In this exercise we look at 8 crystals of space group C2/m that contain palladium. For each one, the density of states near the Fermi level, mean nearest-neighbour distance and density were calculated with r2SCAN, using VASP.

| crystal | DOS within 0.2 eV of the Fermi level (states/eV per atom) | mean nearest-neighbour distance (Å) | density (g/cm³) |
|---|---|---|---|
| CaTiPd4P4 | 0.388 | 2.346 | 6.6 |
| CaZrPd4P4 | 0.307 | 2.433 | 7.0 |
| CaHfPd4P4 | 0.264 | 2.392 | 7.6 |
| CaTaPd4P4 | 0.222 | 2.381 | 7.7 |
| Ni4Pd | 1.293 | 2.452 | 9.8 |
| In2Pd3Bi2 | 0.404 | 2.786 | 10.4 |
| Ga3Pd7 | 0.276 | 2.540 | 10.8 |
| Ag2Pd3Sn | 0.314 | 2.762 | 11.0 |

Now compare density with mean nearest-neighbour distance. On the whole, the crystals with a higher density are also the ones whose mean nearest-neighbour distance is larger. A departure from this is found for CaTaPd4P4 and CaZrPd4P4. Although the density of CaTaPd4P4 is higher (7.7 g/cm³ versus 7.0 g/cm³), its mean nearest-neighbour distance is smaller (2.381 Å versus 2.433 Å). Of all the crystals listed, In2Pd3Bi2 has the largest mean nearest-neighbour distance, 2.786 Å, while CaTiPd4P4 has the smallest, 2.346 Å.